### Gap between filled and empty levels, maximum atomic spin moment and maximum shift of a host atom across point defects in crystals that contain chromium

Using the unnamed code with PBE, we computed the gap between filled and empty levels, maximum atomic spin moment and maximum shift of a host atom of 12 point defects in crystals that contain chromium. The table summarizes the results.

| crystal | crystal structure | defect | gap between filled and empty levels (eV) | max. spin moment of an atom (μB) | max. shift of a host atom (Å) |
|---|---|---|---|---|---|
| CrAgTe2 | R3m | Te-on-Cr antisite, cell of 28 atoms | 0.000 | 3.1 | 0.37 |
| CrAgSe2 | R3m | Ag-on-Cr antisite, +1% biaxial strain in the (0001) plane, cell of 28 atoms | 0.063 | 2.8 | 0.80 |
| Cr2CdS4 | spinel | S vacancy, cell of 27 atoms | 0.619 | 2.8 | 1.06 |
| NaLiCr2O4 | P-1 | H interstitial, cell of 33 atoms | 0.082 | 2.7 | 0.46 |
| CrAl3Cd2S8 | R-3m | S vacancy (next to 3 Al and 1 Cd), cell of 27 atoms | 0.700 | 2.7 | 1.12 |
| Cr4AlCuS8 | F-43m | Cr vacancy, cell of 27 atoms | 0.000 | 2.6 | 0.18 |
| KCrP2S7 | C2 | S interstitial, cell of 34 atoms | 1.079 | 2.6 | 1.29 |
| KCrO2 | C2/m | H interstitial, cell of 33 atoms | 0.859 | 2.5 | 0.45 |
| ZnCr2O4 | I4_1/amd | Cr vacancy, cell of 27 atoms | 0.000 | 2.3 | 0.25 |
| LiCrSi2O6 | C2/c | Si vacancy, cell of 39 atoms | 0.129 | 2.2 | 1.79 |
| CrPb2O5 | C2/m | Pb interstitial, cell of 33 atoms | 0.000 | 0.4 | 0.66 |
| CaCrO4 | I4_1/amd | Ca vacancy, cell of 35 atoms | 0.000 | 0.1 | 0.08 |

Averaged over the 4 entries that contain sulfur, the gap between filled and empty levels is 0.599 eV. For the rest it is 0.142 eV. On the whole, entries whose gap between filled and empty levels is larger also show a larger maximum shift of a host atom. The H interstitial in KCrO2 runs against this trend: its gap between filled and empty levels is larger than that of the Ag-on-Cr antisite in CrAgSe2 (0.859 eV against 0.063 eV), yet its maximum shift of a host atom, at 0.45 Å, is smaller than the 0.80 Å of the Ag-on-Cr antisite in CrAgSe2. A further case is the S vacancy in CrAl3Cd2S8 against the Si vacancy in LiCrSi2O6. With 0.700 eV, the S vacancy in CrAl3Cd2S8 has the larger gap between filled and empty levels (against 0.129 eV), but its maximum shift of a host atom is smaller, at 1.12 Å compared with 1.79 Å.